In the following table I have gathered the net spin moment per atom, density of states near the Fermi level and degree of spin polarisation near the Fermi level of 8 crystals that contain nickel, which were obtained from WC calculations carried out in Elk. Before these calculations, the structures of the crystals had been relaxed with a different method, PBEsol. Unlike the other columns, the mean atomic mass was not calculated but taken from the formula of each crystal.

```
crystal                mean atomic mass (u)  net moment per atom (μB)  DOS within 0.2 eV of the Fermi level (states/eV per atom)  degree of spin polarisation (%)
CoNiSi (half-Heusler)                  48.6                     0.377                                                      1.451                               59
ErNiSb (half-Heusler)                 115.9                     0.945                                                      2.569                               93
MnNi2Si (Heusler)                      50.1                     0.911                                                      0.698                               30
Co2NiSn (P4/mmm)                       73.8                     0.524                                                      1.323                               75
Fe2Ni (antifluorite)                   56.8                     2.106                                                      1.134                               70
FeNi (P4/mmm)                          57.3                     1.558                                                      0.643                               24
DyNiSb (half-Heusler)                 114.3                     1.644                                                      2.720                               95
ZnNi3 (Cu3Au type)                     60.4                     0.311                                                      1.032                               38
```

There is a tendency in the table for a higher degree of spin polarisation near the Fermi level to go together with a higher density of states near the Fermi level, even if not every crystal fits it. When Co2NiSn and CoNiSi are compared, the tendency is reversed: Co2NiSn has the higher degree of spin polarisation near the Fermi level, 75 % against 59 %, yet its density of states near the Fermi level is lower, 1.323 states/eV per atom against 1.451 states/eV per atom.